**The maximum atomic spin moment and band gap on the k-point mesh of crystals of three elements**

We computed the maximum atomic spin moment and band gap on the k-point mesh of 14 crystals of three elements at the r2SCAN level in VASP, and the table gathers the values. The crystal structures had been relaxed with PBE+U before these calculations. A gap below 0.1 eV counts as zero. The mean atomic mass listed alongside is simply derived from each formula.

| crystal | mean atomic mass (u) | max. spin moment of an atom (μB) | gap on the k-point mesh (eV) |
|---|---|---|---|
| V3AuO8 (P2_1/m) | 39.82 | 0.00 | 0.29 |
| VAgO2 (P4_12_12) | 47.70 | 1.82 | 0.00 |
| NiAg5F8 (R-3m) | 53.57 | 1.82 | 0.00 |
| KVF4 (Pmmn) | 27.67 | 1.85 | 0.97 |
| Co3RhO6 (Pc) | 37.57 | 2.31 | 0.00 |
| GaCoF5 (Cmcm) | 31.95 | 2.78 | 1.91 |
| CoAg5F8 (R-3m) | 53.59 | 3.01 | 0.00 |
| Mn4Tl2O9 (C2/m) | 51.50 | 3.21 | 0.00 |
| FeCuF4 (Pbcn) | 32.56 | 3.86 | 0.00 |
| FeNi5O8 (R-3m) | 34.09 | 3.95 | 0.00 |
| Fe4OF7 (Pc) | 31.03 | 3.99 | 0.00 |
| Sr4Mn9O17 (C2) | 37.23 | 4.24 | 0.00 |
| Fe2PbF8 (I422) | 42.81 | 4.26 | 1.59 |
| MnCd2O3 (Immm) | 54.63 | 4.52 | 0.00 |

The band gap on the k-point mesh and the maximum atomic spin moment do not appear to be related in any systematic way here. The maximum atomic spin moment is largest for MnCd2O3 (4.52 μB) and smallest for V3AuO8 (0.00 μB).